**Crystals of three elements: minimum direct gap, effective hole mass and effective electron mass**

Listed below are 11 crystals of three elements with their minimum direct gap, effective hole mass and effective electron mass, as obtained from PBEsol calculations in GPAW 26.7.0 with local orbitals. Structures: relaxed with PBE prior to the calculations reported here.

```
crystal   structure  minimum direct gap (eV)  hole mass (mₑ)  electron mass (mₑ)
Ga5SbP4        Imm2                    0.484             0.3               0.067
Ga2CdTe4        I-4                    0.979             0.2               0.104
Ga2CdSe4        I-4                    1.268             0.3               0.131
InTlTe2      I4/mcm                    0.691             0.4               0.167
AlIn3O6          R3                    1.526             2.9               0.182
HfAg4S4       I-42m                    1.508             2.0               0.317
CsInI2        P-3m1                    2.515             1.2               0.391
ZnBe3O4        Amm2                    3.436             1.3               0.451
ZrSi2C3      P6_3mc                    0.577             0.3               0.464
Li3PO4       Pmn2_1                    5.852             3.2               0.599
NbPO5        P4/nmm                    3.227             2.1               1.512
```

Across the table, the effective electron mass ranges from 0.067 mₑ for Ga5SbP4 to 1.512 mₑ for NbPO5. A larger minimum direct gap mostly goes with a larger effective electron mass in this set. An exception is AlIn3O6: its minimum direct gap is larger than that of ZrSi2C3 (1.526 eV against 0.577 eV), but its effective electron mass is smaller (0.182 mₑ against 0.464 mₑ). Among the 4 crystals that contain oxygen, the effective electron mass averages 0.686 mₑ. The other crystals average 0.234 mₑ.